Screening of crystals of space group I4/mmm that contain palladium: mean nearest-neighbour distance and minimum optical phonon frequency

This table reports calculated mean nearest-neighbour distance and minimum optical phonon frequency for 9 crystals of space group I4/mmm that contain palladium. All values come from EAM calculations performed in LAMMPS.

| crystal | mean nearest-neighbour distance (Å) | min. optical phonon at Γ (cm⁻¹) |
|---|---|---|
| Au3Pd | 2.8502 | 85.9 |
| Ag3Pd | 2.8462 | 117.8 |
| PdPt3 | 2.7605 | 105.9 |
| Pd2Pt | 2.7329 | 102.4 |
| Fe2PdPt | 2.6188 | 105.0 |
| Cu3Pd | 2.6138 | 147.0 |
| Fe2CoPd | 2.6041 | 144.1 |
| Ni3Pd | 2.5707 | 161.2 |
| Fe4Pd | 2.4891 | 136.2 |

On the whole, a larger mean nearest-neighbour distance is accompanied by a lower minimum optical phonon frequency. Ag3Pd and Pd2Pt go against this tendency. Ag3Pd has the larger mean nearest-neighbour distance of the two (2.8462 Å against 2.7329 Å). Yet its minimum optical phonon frequency is higher: 117.8 cm⁻¹ against 102.4 cm⁻¹. Although Au3Pd and Ag3Pd are close in mean nearest-neighbour distance, at 2.8502 Å and 2.8462 Å, their minimum optical phonon frequency differs markedly, being 85.9 cm⁻¹ and 117.8 cm⁻¹ respectively.